## Crystals that contain strontium compared by refractive index, elastic constant C44, effective electron mass and minimum direct gap

This brief covers 9 crystals that contain strontium. For each, it gives refractive index, elastic constant C44, effective electron mass and minimum direct gap. The values come from PBEsol calculations run in VASP 6.6.1.

| crystal | long-wavelength refractive index | C44 (GPa) | electron mass (mₑ) | minimum direct gap (eV) |
|---|---|---|---|---|
| NaSrSb (half-Heusler) | 2.61 | 12.7 | 0.175 | 1.660 |
| SrMgSe2 (R-3m) | 2.48 | 35.0 | 0.399 | 2.225 |
| BaSrIN (R3m) | 2.47 | 21.7 | 0.525 | 1.504 |
| SrMgFeH6 (F-43m) | 2.33 | 11.5 | 0.872 | 1.431 |
| Sr3SeS2 (P-3m1) | 2.25 | 41.4 | 0.388 | 2.610 |
| Sr2TaGaO6 (Fm-3m) | 2.13 | 102.5 | 1.045 | 3.935 |
| Sr2ZrSnO6 (Fm-3m) | 2.08 | 77.6 | 0.369 | 4.130 |
| Sr6ZrO8 (Fm-3m) | 1.92 | 55.8 | 0.655 | 3.789 |
| SrCdF4 (P4/nmm) | 1.60 | 18.5 | 0.573 | 3.822 |

At the top of the elastic constant C44 range is Sr2TaGaO6, with 102.5 GPa. At the bottom is SrMgFeH6, with 11.5 GPa. The trend is positive. A larger minimum direct gap usually comes with a higher elastic constant C44. The trend fails for SrCdF4 and SrMgSe2. By minimum direct gap, SrCdF4 is ahead: 3.822 eV against 2.225 eV. By elastic constant C44, the result is lower for SrCdF4: 18.5 GPa against 35.0 GPa. Compare Sr6ZrO8 and SrCdF4. Their minimum direct gaps are 3.789 eV and 3.822 eV, nearly equal. Their elastic constants C44 are 55.8 GPa and 18.5 GPa, clearly apart. Split the table by whether the crystals contain oxygen. The 3 that do average 78.6 GPa in elastic constant C44. The rest average 23.5 GPa. Not all of these crystals are known to be makeable. The calculations do not settle this. Some exist only on paper.